Results for point defects in crystals that contain antimony: distance to the site's neighbours, change in volume per atom and substitution energy

The table below lists the distance to the site's neighbours, change in volume per atom and substitution energy of 11 point defects in crystals that contain antimony. I calculated all values with PBE in VASP 6.6.1.

\begin{tabular}{lrrrrr}
\hline
crystal & crystal structure & defect & mean distance to neighbours (Å) & change in volume (\%) & substitution energy (eV) \\
\hline
Al3GaSb4 & R3m & Pb-doped, cell of 32 atoms & 2.9416 & 2.549 & 1.17 \\
Ga3SbS4 & I4/mmm & As-doped, cell of 32 atoms & 2.6780 & -0.995 & 0.26 \\
PtSb & NiAs type & Ag-doped, cell of 32 atoms & 2.8582 & 0.731 & 0.99 \\
Li2PtSb & F-43m & Si-doped, cell of 32 atoms & 2.5330 & -2.135 & 0.03 \\
AlIn5Sb4As2 & P3m1 & Si-doped, cell of 48 atoms & 2.6078 & -1.183 & 0.88 \\
NbFeSb & half-Heusler & Zr-doped, cell of 24 atoms & 2.6447 & 1.073 & -0.28 \\
Zr2Rh2BiSb & R3m & Pb-doped, cell of 24 atoms & 2.8060 & 0.082 & 0.85 \\
Al5SbAs4 & I-4 & Si-doped, cell of 40 atoms & 2.4518 & -1.145 & 1.32 \\
PdSbTe & P2\_13 & Pt-doped, cell of 24 atoms & 2.7429 & -0.011 & -0.15 \\
AlGa3Sb4 & Pm & Ge-doped, cell of 32 atoms & 2.7552 & 0.470 & 0.88 \\
Al3SbAs2 & P3m1 & P-doped, cell of 24 atoms & 2.4475 & -1.014 & -0.13 \\
\hline
\end{tabular}

In most cases, the crystal with the larger change in volume per atom also has the larger distance to the site's neighbours. One counterexample is Zr-doped NbFeSb compared with Pb-doped Zr2Rh2BiSb. Its change in volume per atom is larger (1.073 % versus 0.082 %), while its distance to the site's neighbours is smaller (2.6447 Å versus 2.8060 Å). Averaged over the 3 crystals that contain arsenic, the distance to the site's neighbours is 2.5024 Å. The remaining crystals average 2.7450 Å. I find the largest distance to the site's neighbours for Pb-doped Al3GaSb4 (2.9416 Å) and the smallest for P-doped Al3SbAs2 (2.4475 Å). I treat the defects as neutral and take the pure elements as the source and sink of exchanged atoms.